The following table gives effective electron mass and band gap for 9 crystals of four elements, as calculated by VASP at the revTPSS level. Before the property calculations, each structure was relaxed with r2SCAN. The mean atomic mass listed for each crystal follows directly from its formula.

```
crystal             electron mass (mₑ)  mean atomic mass (u)  band gap (eV)
AlIn2SbP2 (I-4m2)                0.073                  73.4            0.5
ScGaIn2N4 (C2/m)                 0.114                  50.0            0.8
Al2Ga3InN6 (Cm)                  0.183                  38.5            1.5
YScIn2N4 (C2/m)                  0.187                  52.4            1.8
KLaSn2O6 (P4/mmm)                0.211                  51.1            1.7
Mg2ZnCdO4 (R-3m)                 0.242                  36.3            1.8
Al3GaCd2S8 (C2)                  0.256                  45.1            2.8
SrCaHf2O6 (P4/mmm)               0.475                  58.1            3.8
Ba3HfTi2O9 (Cmmm)                0.656                  55.3            2.2
```

Effective electron mass and band gap tend to rise together across the table. The tendency does not hold for KLaSn2O6 compared with YScIn2N4. Although KLaSn2O6 has the larger effective electron mass (0.211 mₑ, against 0.187 mₑ for YScIn2N4), its band gap of 1.7 eV is smaller than the 1.8 eV of YScIn2N4. Crystals that contain indium (4 entries) have a mean band gap of 1.1 eV, the others one of 2.5 eV. The largest band gap in the table is that of SrCaHf2O6 (3.8 eV), the smallest that of AlIn2SbP2 (0.5 eV).